**Calculated outward shift of the neighbours, defect formation energy and maximum shift of a host atom for point defects in crystals that contain phosphorus**

The following outward shift of the neighbours, defect formation energy and maximum shift of a host atom of 9 point defects in crystals that contain phosphorus were calculated with VASP at the PBEsol level.

<table>
<tr><th>crystal</th><th>crystal structure</th><th>defect</th><th>mean outward shift of neighbours (Å)</th><th>defect formation energy (eV)</th><th>max. shift of a host atom (Å)</th></tr>
<tr><td>Al5InP6</td><td>C222</td><td>In-on-P antisite (next to 4 Al), cell of 24 atoms</td><td>0.224</td><td>3.783</td><td>0.2</td></tr>
<tr><td>GaTlAsP</td><td>R3m</td><td>As-on-Ga antisite, cell of 28 atoms</td><td>0.105</td><td>1.778</td><td>0.2</td></tr>
<tr><td>AlGaSbP</td><td>P3m1</td><td>P-on-Ga antisite, cell of 36 atoms</td><td>0.020</td><td>1.951</td><td>0.1</td></tr>
<tr><td>CaFe2AsP</td><td>I4mm</td><td>P vacancy, cell of 24 atoms</td><td>-0.153</td><td>4.600</td><td>0.2</td></tr>
<tr><td>AlInSbP</td><td>P-4m2</td><td>P-on-Sb antisite, cell of 32 atoms</td><td>-0.195</td><td>-0.615</td><td>0.2</td></tr>
<tr><td>Ga3AsP2</td><td>P-4m2</td><td>As vacancy, cell of 23 atoms</td><td>-0.207</td><td>2.916</td><td>0.8</td></tr>
<tr><td>Ga5Sb2AsP2</td><td>Cm</td><td>P vacancy (site 1 of 2), cell of 29 atoms</td><td>-0.214</td><td>2.825</td><td>1.0</td></tr>
<tr><td>Al2PN</td><td>P3m1</td><td>P vacancy, −2% biaxial strain in the (0001) plane, cell of 35 atoms</td><td>-0.215</td><td>0.631</td><td>0.3</td></tr>
<tr><td>B2PN</td><td>R3m</td><td>N vacancy, cell of 27 atoms</td><td>-0.380</td><td>2.180</td><td>1.7</td></tr>
</table>

A larger maximum shift of a host atom generally goes with a smaller outward shift of the neighbours across these crystals. The tendency does not hold for the In-on-P antisite in Al5InP6 and the P-on-Ga antisite in AlGaSbP. With a larger maximum shift of a host atom (0.2 Å against 0.1 Å), the In-on-P antisite in Al5InP6 still has a larger outward shift of the neighbours (0.224 Å against 0.020 Å). The 4 crystals that contain aluminium have a mean maximum shift of a host atom of 0.2 Å, the others one of 0.8 Å. The maximum shift of a host atom ranges from 0.1 Å for the P-on-Ga antisite in AlGaSbP to 1.7 Å for the N vacancy in B2PN. All defects are in the neutral state. Their energies refer to exchange of atoms with the pure elements.